**Calculated basal-plane thermal expansion coefficient at 300 K and lattice parameter c, crystals of the WC type**

This entry records the basal-plane thermal expansion coefficient at 300 K and lattice parameter c of 9 crystals of the WC type. The values came from PET-OMAD-S calculations run in UPET.

```
crystal  basal-plane thermal expansion coefficient at 300 K (×10⁻⁶/K)  c (Å)
IrRu                                                             5.47   4.31
NbN                                                              6.37   2.86
TiSe                                                            11.68   3.36
YTe                                                              9.27   3.98
LiMg                                                            23.54   4.99
LiPt                                                             7.69   4.20
MgPt                                                            12.09   4.16
CuPt                                                            12.82   4.28
LiIr                                                             5.55   4.36
```

Comparing the lattice parameter c with the basal-plane thermal expansion coefficient at 300 K gave no clear pattern for this set. Although the lattice parameter c was almost equal for IrRu and CuPt (4.31 Å, 4.28 Å), the basal-plane thermal expansion coefficient at 300 K was 5.47 ×10⁻⁶/K for IrRu and 12.82 ×10⁻⁶/K for CuPt. The basal-plane thermal expansion coefficient at 300 K was largest for LiMg (23.54 ×10⁻⁶/K) and smallest for IrRu (5.47 ×10⁻⁶/K).